The table below gives the lattice parameter a, formation energy, density and lattice parameter b for 10 crystals of space group I2_12_12_1. All values were obtained from SevenNet-l3i5 calculations carried out in SevenNet 0.13.0.

```
crystal,a (Å),formation energy (eV/atom),density (g/cm³),b (Å)
ZnGeSeC,5.04,0.2043,5.403,5.1504
ZnGeSbP,5.74,-0.0680,4.928,5.8560
ZnSnSbP,5.96,-0.1297,5.043,6.0404
GaInSbAs,6.19,-0.2008,5.333,6.1970
GaInAsP,5.85,-0.3063,4.810,5.8448
AlInAsP,5.84,-0.4121,4.117,5.8538
LiGaSeS,5.68,-0.9694,3.513,5.8264
MgZnSiO4,6.57,-2.4016,3.671,6.9850
LaZrNO2,5.92,-2.7408,6.313,5.9458
LaHfNO2,5.87,-2.8771,8.579,5.8918
```

We find no evident connection between the lattice parameter b and the density for this set of crystals. A comparison of GaInAsP and LaHfNO2 reveals a clear difference in density (4.810 g/cm³ and 8.579 g/cm³) despite nearly equal values of the lattice parameter b (5.8448 Å and 5.8918 Å).